Here we compare 7 crystals that contain titanium. For each, the table gives the formation energy and phonon-limited resistivity at 300 K. These were calculated with r2SCAN, using the unnamed plane-wave code.

\begin{tabular}{lrrr}
\hline
crystal & structure & formation energy (eV/atom) & resistivity from phonons at 300 K (μΩ cm) \\
\hline
TiTaC2 & R3m & -0.3479 & 21.0 \\
TiTa3Si2 & Fmm2 & -0.6526 & 34.7 \\
TiIr3 & Cu3Au type & -0.7819 & 12.8 \\
Ti3C2 & P-3m1 & -0.9033 & 42.5 \\
TiTa2NbN4 & Pmm2 & -1.3934 & 34.0 \\
Ti2NbCN2 & P3m1 & -1.4698 & 31.7 \\
ZrTi3N4 & Pmmm & -1.8973 & 25.2 \\
\hline
\end{tabular}

The highest formation energy in the table is that of TiTaC2. The lowest is that of ZrTi3N4. Compare the formation energy with the phonon-limited resistivity at 300 K. No clear pattern connects the two in this table. Consider the 3 crystals that contain nitrogen. Their formation energy averages -1.5868 eV/atom. For all other crystals, the average is -0.6714 eV/atom.